# Crystals of space group Amm2: mean nearest-neighbour distance and density of states near the Fermi level

The data set covers 7 crystals of space group Amm2. For each of them the table gives the mean nearest-neighbour distance and density of states near the Fermi level, calculated with PBE in SIESTA.

```json
[
  {"crystal": "RbB3C5", "mean nearest-neighbour distance (Å)": 1.671, "DOS within 0.2 eV of the Fermi level (states/eV per atom)": 0.217},
  {"crystal": "RbAl3C5", "mean nearest-neighbour distance (Å)": 1.808, "DOS within 0.2 eV of the Fermi level (states/eV per atom)": 0.301},
  {"crystal": "RbGa3C5", "mean nearest-neighbour distance (Å)": 1.815, "DOS within 0.2 eV of the Fermi level (states/eV per atom)": 0.323},
  {"crystal": "YIrC2", "mean nearest-neighbour distance (Å)": 1.888, "DOS within 0.2 eV of the Fermi level (states/eV per atom)": 0.243},
  {"crystal": "YVCoAu", "mean nearest-neighbour distance (Å)": 2.492, "DOS within 0.2 eV of the Fermi level (states/eV per atom)": 0.697},
  {"crystal": "La2AuSi3Ge3", "mean nearest-neighbour distance (Å)": 2.624, "DOS within 0.2 eV of the Fermi level (states/eV per atom)": 0.312},
  {"crystal": "AuPd5Sn2", "mean nearest-neighbour distance (Å)": 2.835, "DOS within 0.2 eV of the Fermi level (states/eV per atom)": 0.416}
]
```

On the whole, a higher density of states near the Fermi level goes with a larger mean nearest-neighbour distance in this table. RbAl3C5 has a higher density of states near the Fermi level than YIrC2 (0.301 states/eV per atom against 0.243 states/eV per atom), yet its mean nearest-neighbour distance is smaller (1.808 Å against 1.888 Å). Of the crystals in the table, 4 contain carbon. Their mean density of states near the Fermi level is 0.271 states/eV per atom, while the others average 0.475 states/eV per atom.